**Crystals that contain iodine compared by band gaps**

For 6 crystals that contain iodine we computed the band gaps at the rSCAN level in VASP 6.6.1. The results are given in the following table. The crystal structures used here had been relaxed beforehand with r2SCAN+D3(BJ). The mean atomic mass needs no calculation of this kind, since the formula fixes it.

| crystal | band gap (eV) | mean atomic mass (u) |
|---|---|---|
| Mg4I5Br3 (Cm) | 4.26 | 80.95 |
| TeI4 (I4_1/amd) | 1.78 | 127.04 |
| HgI (wurtzite) | 0.00 | 163.75 |
| HgI (zinc blende) | 0.00 | 163.75 |
| HgI (I4/mmm) | 1.74 | 163.75 |
| HgI (rock salt) | 0.00 | 163.75 |

Broadly speaking, the crystals whose band gap is larger are the ones whose mean atomic mass is lower.